Below are effective electron mass and minimum direct gap for 15 crystals of three elements. They come from calculations with LDA (VWN), carried out in FLEUR. The structures used here come from earlier relaxations with r2SCAN. The mean atomic mass needs no calculation, since it follows from the formula of each crystal.

| crystal | structure | electron mass (mₑ) | mean atomic mass (u) | minimum direct gap (eV) |
|---|---|---|---|---|
| CaMg2Bi2 | P-3m1 | 0.034 | 101 | 0.4 |
| CsSnBr3 | cubic perovskite | 0.105 | 98 | 0.4 |
| CsGeBr3 | cubic perovskite | 0.116 | 89 | 0.6 |
| CsCdBr3 | cubic perovskite | 0.124 | 97 | 0.8 |
| Ca3ZnO4 | Pm-3m | 0.188 | 31 | 1.0 |
| NaAgBr2 | P3m1 | 0.260 | 73 | 1.4 |
| B3AsP2 | P3m1 | 0.310 | 28 | 2.6 |
| HfZnO3 | R-3 | 0.396 | 58 | 4.1 |
| Ca3ZnO4 | R-3m | 0.450 | 31 | 3.2 |
| Ba3SeO2 | P-3m1 | 0.475 | 87 | 1.6 |
| Ca3SeO2 | P-3m1 | 0.479 | 39 | 1.6 |
| Sr2Cl2O | Cmmm | 0.516 | 52 | 3.6 |
| Hf2SnO6 | P-3m1 | 0.602 | 64 | 3.0 |
| Sr2I2O | Cmmm | 0.647 | 89 | 2.5 |
| NaTaO2 | P6_3/mmc | 3.353 | 59 | 1.4 |

- On the whole, the minimum direct gap rises with the effective electron mass: where the effective electron mass is larger, the minimum direct gap is mostly larger too.
- NaTaO2 and HfZnO3 go against this tendency. NaTaO2 has the larger effective electron mass (3.353 mₑ against 0.396 mₑ), yet its minimum direct gap is smaller (1.4 eV against 4.1 eV).
- Among the 3 crystals that contain caesium, the mean minimum direct gap is 0.6 eV, compared with 2.2 eV for the remaining ones.